**Results for crystals of space group R-3: elastic constant C11, mean nearest-neighbour distance, Debye temperature and elastic constant C13**

The following 11 crystals of space group R-3 are shown with elastic constant C11, mean nearest-neighbour distance, Debye temperature and elastic constant C13. The calculations used PBEsol and were run in the unnamed code.

```json
[
  {"crystal": "Sn", "C11 (GPa)": 68, "mean nearest-neighbour distance (Å)": 2.8477, "elastic Debye temperature (K)": 182, "C13 (GPa)": 20.1},
  {"crystal": "Ag6TeO6", "C11 (GPa)": 102, "mean nearest-neighbour distance (Å)": 2.0472, "elastic Debye temperature (K)": 204, "C13 (GPa)": 62.2},
  {"crystal": "MgGeSe3", "C11 (GPa)": 102, "mean nearest-neighbour distance (Å)": 2.5649, "elastic Debye temperature (K)": 246, "C13 (GPa)": 38.9},
  {"crystal": "TiMnF6", "C11 (GPa)": 35, "mean nearest-neighbour distance (Å)": 1.9007, "elastic Debye temperature (K)": 330, "C13 (GPa)": 9.2},
  {"crystal": "La2ZrPbO6", "C11 (GPa)": 205, "mean nearest-neighbour distance (Å)": 2.1908, "elastic Debye temperature (K)": 334, "C13 (GPa)": 42.8},
  {"crystal": "MgGeS3", "C11 (GPa)": 136, "mean nearest-neighbour distance (Å)": 2.4111, "elastic Debye temperature (K)": 394, "C13 (GPa)": 44.5},
  {"crystal": "LuGaO3", "C11 (GPa)": 304, "mean nearest-neighbour distance (Å)": 2.0018, "elastic Debye temperature (K)": 416, "C13 (GPa)": 116.7},
  {"crystal": "Lu3AlO6", "C11 (GPa)": 301, "mean nearest-neighbour distance (Å)": 2.0071, "elastic Debye temperature (K)": 427, "C13 (GPa)": 128.0},
  {"crystal": "MgHfO3", "C11 (GPa)": 296, "mean nearest-neighbour distance (Å)": 2.0315, "elastic Debye temperature (K)": 480, "C13 (GPa)": 82.0},
  {"crystal": "Si", "C11 (GPa)": 178, "mean nearest-neighbour distance (Å)": 2.3592, "elastic Debye temperature (K)": 606, "C13 (GPa)": 44.4},
  {"crystal": "MgGeO3", "C11 (GPa)": 354, "mean nearest-neighbour distance (Å)": 1.9029, "elastic Debye temperature (K)": 693, "C13 (GPa)": 82.6}
]
```

At 128.0 GPa, the elastic constant C13 of Lu3AlO6 is the highest here. The elastic constant C13 of TiMnF6, 9.2 GPa, is the lowest. Most pairs of crystals follow one pattern. The one with the higher elastic constant C13 also has the higher elastic constant C11. Not every pair fits. For Ag6TeO6 the elastic constant C13 is 62.2 GPa, for La2ZrPbO6 it is 42.8 GPa, so Ag6TeO6 has the higher elastic constant C13. Its elastic constant C11, 102 GPa, is still lower than that of La2ZrPbO6, 205 GPa. Of these crystals, 6 contain oxygen. Their mean elastic constant C13 is 85.7 GPa, against 31.4 GPa for the others.